We calculated surface energy, density of states near the Fermi level and work function for 7 films that contain phosphorus with PBEsol, using GPAW 26.7.0, and put the results in the table below.

```
crystal,crystal structure,film,surface energy (J/m²),DOS within 0.2 eV of the Fermi level (states/eV per atom),work function (eV)
ZrMoP2(11-20),P-6m2,4.9 Å,2.2,0.522,4.090
MoP4(001),C2/c,5.4 Å,1.2,0.355,5.023
BaNiAgP2(100),I-4m2,6.2 Å,0.6,0.584,3.302
CaNi2P2(100),I4/mmm,7.7 Å,1.4,0.499,3.943
InP(110),rock salt,3.9 Å,0.6,0.312,4.683
TaP(11-20),WC type,6.6 Å,2.8,0.547,4.240
NbPS(001),Immm,5.9 Å,1.6,0.491,5.025
```

- Density of states near the Fermi level and work function mostly pull in opposite directions in this table.
- One exception is TaP(11-20) against CaNi2P2(100): TaP(11-20) has the higher density of states near the Fermi level (0.547 states/eV per atom versus 0.499 states/eV per atom), but its work function is larger, 4.240 eV versus 3.943 eV.
- The largest work function in the table belongs to NbPS(001), at 5.025 eV, and the smallest to BaNiAgP2(100), at 3.302 eV.
- The density of states near the Fermi level of CaNi2P2(100) is 0.499 states/eV per atom, that of NbPS(001) is 0.491 states/eV per atom, so hardly any difference. Their work function, though, is 3.943 eV versus 5.025 eV.